Listed are 7 crystals of space group P-6m2 with their maximum zone-centre phonon frequency without LO shift and mean nearest-neighbour distance, all computed at the PET-OMat-S level in UPET.

| crystal | max. phonon at Γ, no LO shift (cm⁻¹) | mean nearest-neighbour distance (Å) |
|---|---|---|
| Ga2Ag3Au3 | 154.0 | 2.89 |
| Pd4SiGe | 287.7 | 2.57 |
| Sc2CoSiAs4 | 337.1 | 2.52 |
| TaW4N5 | 474.2 | 2.21 |
| NbW2CN2 | 640.9 | 2.20 |
| MgTiCu2O4 | 505.6 | 2.02 |
| Li2TaZnO4 | 776.7 | 1.96 |

The mean nearest-neighbour distance ranges from 1.96 Å for Li2TaZnO4 to 2.89 Å for Ga2Ag3Au3. Mean nearest-neighbour distance and maximum zone-centre phonon frequency without LO shift tend to run opposite ways: a larger mean nearest-neighbour distance mostly means a lower maximum zone-centre phonon frequency without LO shift. The tendency fails for NbW2CN2 compared with MgTiCu2O4: mean nearest-neighbour distance 2.20 Å against 2.02 Å, yet maximum zone-centre phonon frequency without LO shift 640.9 cm⁻¹ against 505.6 cm⁻¹, so its maximum zone-centre phonon frequency without LO shift is higher despite its larger mean nearest-neighbour distance.